Table of effective hole mass and band gap for crystals of space group R3m

Calculated values, PBE in ABINIT 10.8.3: effective hole mass and band gap for 10 crystals of space group R3m, one row per crystal. Keep in mind that PBE band gaps generally come out below the measured ones.

```
crystal     hole mass (mₑ)  band gap (eV)
GaBP2                 0.26           0.48
GaInCdO4              0.86           0.59
AlGa3As2P2            0.16           0.95
Al5As3P2              0.28           1.41
Ga2CS                 0.29           0.95
Al5AsP4               0.36           1.33
MgCdTeS               0.27           0.76
Al3Ga2As5             0.14           0.85
MgPbSeS               0.30           0.84
HfTiPb2O6             0.67           2.69
```

The band gap runs from 0.48 eV for GaBP2 up to 2.69 eV for HfTiPb2O6. Sorting by the effective hole mass does not bring the band gap into any recognisable order.